# Table of formation energy and volume per atom for crystals of space group Amm2 that contain cobalt

Below are the formation energy and volume per atom of 14 crystals of space group Amm2 that contain cobalt. All values come from calculations with PBE in VASP.

```
crystal      formation energy (eV/atom)  volume per atom (Å³)
Ho3Co2Si7                        −0.670                 16.43
Mn3CoNi2P3                       −0.596                 11.38
Co2Ni4P3                         −0.518                 10.91
HoAlCo                           −0.385                 17.28
FeCoB                            −0.280                  8.85
Fe3Co5B4                         −0.273                  8.82
HfCo3Ir3As4                      −0.262                 14.54
CoNi2Cu3P3                       −0.260                 11.90
MgCoNi                           −0.125                 13.16
CoPtB2                           −0.101                  9.37
Al13Co2Ge                        −0.009                 15.53
Al13Co2Sn                         0.027                 16.15
Al13Co2Pb                         0.073                 16.53
NaCo3C                            0.329                 11.14
```

Of the crystals in the table, NaCo3C has the highest formation energy (0.329 eV/atom) and Ho3Co2Si7 has the lowest formation energy (−0.670 eV/atom). No clear connection between the formation energy and the volume per atom can be read from this table. Volumes from PBE tend to be a little larger than measured ones, which makes the densities a little too low.